# Crystals of space group R-3: formation energy, lattice parameter c, volume per atom and density

Here are 7 crystals of space group R-3 with their formation energy, lattice parameter c, volume per atom and density. The values were calculated with r2SCAN-L, using VASP 6.6.1.

| crystal | formation energy (eV/atom) | c (Å) | volume per atom (Å³) | density (g/cm³) |
|---|---|---|---|---|
| LiAlC2O6 | -2.03 | 14.5588 | 8.62 | 2.965 |
| ZnSiO3 | -2.24 | 13.8486 | 9.09 | 5.171 |
| ZnGeO3 | -1.68 | 13.9192 | 10.05 | 6.147 |
| KAlC2O6 | -2.03 | 17.7435 | 11.37 | 2.718 |
| ZnSnO3 | -1.67 | 14.1101 | 11.58 | 6.658 |
| RbAlC2O6 | -2.02 | 18.8342 | 12.14 | 3.181 |
| CsAlC2O6 | -2.01 | 20.2494 | 13.08 | 3.553 |

As a rough guide, the crystals whose volume per atom is larger are mostly also the ones whose lattice parameter c is larger. Compare ZnGeO3 with LiAlC2O6: the volume per atom is 10.05 Å³ for ZnGeO3 and 8.62 Å³ for LiAlC2O6, so ZnGeO3 has the larger volume per atom. Even so, its lattice parameter c of 13.9192 Å is smaller than the 14.5588 Å of LiAlC2O6. If you separate out the 4 crystals that contain carbon, their mean lattice parameter c is 17.8465 Å, compared with 13.9593 Å for the rest. Look at ZnSiO3 13.8486 Å, ZnGeO3 13.9192 Å, ZnSnO3 14.1101 Å, where just one element goes down the periodic table within its group. The lattice parameter c increases throughout.